# Films with (100) faces: surface energy, mean nearest-neighbour distance and minimum direct gap

I ran r2SCAN calculations in the unnamed code on 21 films with (100) faces, and the table below collects their surface energy, mean nearest-neighbour distance and minimum direct gap.

```
crystal           crystal structure    film  surface energy (J/m²)  mean nearest-neighbour distance (Å)  minimum direct gap (eV)
GaIn3Te4(100)                 I-42m   8.3 Å                    0.2                                2.849                    0.864
MgZn2Hg2Te5(100)              I-4m2   4.5 Å                    0.2                                2.652                    1.798
KAuS(100)                      Cmcm  12.5 Å                    0.2                                2.608                    2.412
Cd4HgTe4Se(100)                Imm2   9.1 Å                    0.2                                2.722                    1.592
GaIn4Bi3As2(100)              I-4m2   4.6 Å                    0.3                                2.699                    0.232
TeO2(100)                  P4_12_12   7.3 Å                    0.4                                1.871                    3.536
In5Sb2P3(100)                  Imm2   4.3 Å                    0.5                                2.558                    1.798
GaInSb2(100)                 Pmn2_1   8.9 Å                    0.5                                2.693                    1.115
LaTaO4(100)                   I-4m2   8.0 Å                    0.5                                1.994                    4.451
Al2O3(100)                     C2/m   5.8 Å                    0.8                                1.782                    5.212
GaAlAs2(100)                 Pmn2_1   8.1 Å                    0.8                                2.431                    1.472
Ba2ZrO4(100)                 I4/mmm   4.2 Å                    0.8                                2.191                    3.295
Ba2CdAs2(100)                Cmc2_1   6.8 Å                    0.8                                2.861                    0.988
SrBiClO2(100)                  Cmcm   5.7 Å                    0.8                                2.368                    2.859
Cd2SiSnP4(100)                  I-4  14.4 Å                    0.9                                2.361                    1.207
LaTaSi2O8(100)                I-4m2   3.4 Å                    0.9                                1.718                    2.193
ThHfSi2O8(100)                I-4m2   3.4 Å                    1.0                                1.714                    4.335
SnO2(100)                    rutile  12.1 Å                    1.5                                2.034                    2.163
SiGeO4(100)                    C2/m  13.1 Å                    1.9                                1.784                    1.360
Sc3Al2N5(100)                  C2/m   6.9 Å                    2.0                                1.984                    1.967
AlGa2N3(100)                   Imm2   4.7 Å                    2.3                                1.840                    1.876
```

Of all entries, Al2O3(100) shows the largest minimum direct gap, 5.212 eV. At the other end is GaIn4Bi3As2(100), with 0.232 eV. As a rule, the mean nearest-neighbour distance is smaller where the minimum direct gap is larger, with some exceptions. I note an exception in KAuS(100) and SiGeO4(100). The minimum direct gap is 2.412 eV for KAuS(100) and 1.360 eV for SiGeO4(100), and the mean nearest-neighbour distance is 2.608 Å and 1.784 Å, so the mean nearest-neighbour distance of KAuS(100) is larger.